### Lattice parameter a and formation energy computed for crystals of space group P4/mmm that contain molybdenum

The table lists lattice parameter a and formation energy for 7 crystals of space group P4/mmm that contain molybdenum, calculated with MS2 in VASP. Unlike the other columns, mean atomic mass follows directly from the formula.

| crystal | a (Å) | formation energy (eV/atom) | mean atomic mass (u) |
|---|---|---|---|
| ZrMoN2 | 3.14 | -0.98 | 53.80 |
| TiRu2Mo | 2.97 | -0.29 | 86.49 |
| AlRu3Mo2 | 2.89 | -0.18 | 87.02 |
| NbMo2 | 3.19 | -0.11 | 94.94 |
| TaMo2 | 3.18 | -0.15 | 124.28 |
| WMo2 | 3.15 | -0.01 | 125.25 |
| TaW2Mo | 4.48 | -0.07 | 161.15 |

Of all entries, TaW2Mo reaches the largest lattice parameter a (4.48 Å), while AlRu3Mo2 has the smallest (2.89 Å). A larger lattice parameter a tends to go with a higher mean atomic mass in this set. The trend breaks for ZrMoN2 and AlRu3Mo2. Although the lattice parameter a of ZrMoN2 is larger, at 3.14 Å against 2.89 Å, its mean atomic mass of 53.80 u is lower than the 87.02 u of AlRu3Mo2. A pair close in lattice parameter a is ZrMoN2 and WMo2 (3.14 Å, 3.15 Å). Their mean atomic masses are 53.80 u and 125.25 u.